Table of minimum direct gaps for crystals of four elements

The table lists the minimum direct gaps of 7 crystals of four elements, calculated with PBE in FLEUR. The crystal structures come from an earlier relaxation with PBEsol. The mean atomic mass is not a calculated result but follows from the formula.

```json
[
  {"crystal": "GePb4Te4Se", "structure": "R3m", "mean atomic mass (u)": 149, "minimum direct gap (eV)": 0.5},
  {"crystal": "GaInCdO4", "structure": "R3m", "mean atomic mass (u)": 52, "minimum direct gap (eV)": 0.8},
  {"crystal": "Al4SbAs2P", "structure": "Pmm2", "mean atomic mass (u)": 51, "minimum direct gap (eV)": 1.0},
  {"crystal": "AlInCu2O4", "structure": "P-3m1", "mean atomic mass (u)": 42, "minimum direct gap (eV)": 1.4},
  {"crystal": "Ca2ZrTiO6", "structure": "P4/mmm", "mean atomic mass (u)": 32, "minimum direct gap (eV)": 2.0},
  {"crystal": "Ba3Ti2SnO9", "structure": "P4/mmm", "mean atomic mass (u)": 51, "minimum direct gap (eV)": 2.0},
  {"crystal": "KLaTi2O6", "structure": "Amm2", "mean atomic mass (u)": 37, "minimum direct gap (eV)": 2.1}
]
```

A higher mean atomic mass tends to go with a smaller minimum direct gap. Compare Ba3Ti2SnO9 with AlInCu2O4: mean atomic mass 51 u against 42 u, minimum direct gap 2.0 eV against 1.4 eV. The mean atomic mass of Ba3Ti2SnO9 is higher, and still its minimum direct gap is larger.